Table of band gaps for crystals that contain hafnium

Calculations with MS2 in VASP 6.6.1 yield the band gaps of the 8 crystals that contain hafnium in the table. Before these calculations, the structures were relaxed with PBE. The column of mean atomic mass is derived from the formula rather than calculated.

```
crystal        structure  mean atomic mass (u)  band gap (eV)
Hf2Si4GeSnO16      P-4m2                 38.19           1.72
ZrHf2TiO8           Pmm2                 52.01           2.66
Sr2ZrHfO6           Pmm2                 54.09           3.75
HfNbO4             P-4m2                 55.90           0.00
HfO2            fluorite                 70.16           3.88
HfO2              Pca2_1                 70.16           4.46
HfMoN2               P-6                 75.61           0.00
SrHfNi2Sb2           R3m                104.50           0.00
```

In this table, the band gap and the mean atomic mass show no clear connection.

Whether every one of these crystals can be made is not settled by such calculations. Some exist only on paper.